Worked example: Young's moduli of crystals of three elements

The values in the table are not measured but calculated: Young's moduli for 10 crystals of three elements, obtained with PET-OMAD-S in UPET. The mean atomic mass in the table is simply derived from the formula of each crystal.

<table>
<tr><th>crystal</th><th>mean atomic mass (u)</th><th>Young's modulus (GPa)</th></tr>
<tr><td>ScTi2N3 (Immm)</td><td>30.5</td><td>413</td></tr>
<tr><td>Sc5GaN6 (P-6m2)</td><td>31.5</td><td>193</td></tr>
<tr><td>YSc2N3 (C2/m)</td><td>36.8</td><td>340</td></tr>
<tr><td>ZrTi2N3 (P2/m)</td><td>38.2</td><td>371</td></tr>
<tr><td>Sc3In2N5 (Immm)</td><td>43.5</td><td>284</td></tr>
<tr><td>Li2CdIr (F-43m)</td><td>79.6</td><td>45</td></tr>
<tr><td>LiYTe2 (R-3m)</td><td>87.8</td><td>53</td></tr>
<tr><td>YGaSn (P-62m)</td><td>92.4</td><td>54</td></tr>
<tr><td>BaAgAs (P-6m2)</td><td>106.7</td><td>68</td></tr>
<tr><td>In3Au2Bi (R3m)</td><td>157.9</td><td>32</td></tr>
</table>

Crystals with a higher mean atomic mass mostly have a lower Young's modulus. A case that runs against it is BaAgAs, whose mean atomic mass of 106.7 u exceeds the 79.6 u of Li2CdIr, while its Young's modulus of 68 GPa is higher than the value for Li2CdIr, 45 GPa. Comparing ZrTi2N3 with Sc5GaN6 gives a further exception. With a mean atomic mass of 38.2 u, ZrTi2N3 lies above Sc5GaN6 at 31.5 u, so ZrTi2N3 has the higher mean atomic mass. Even so, its Young's modulus of 371 GPa is higher than the 193 GPa found for Sc5GaN6.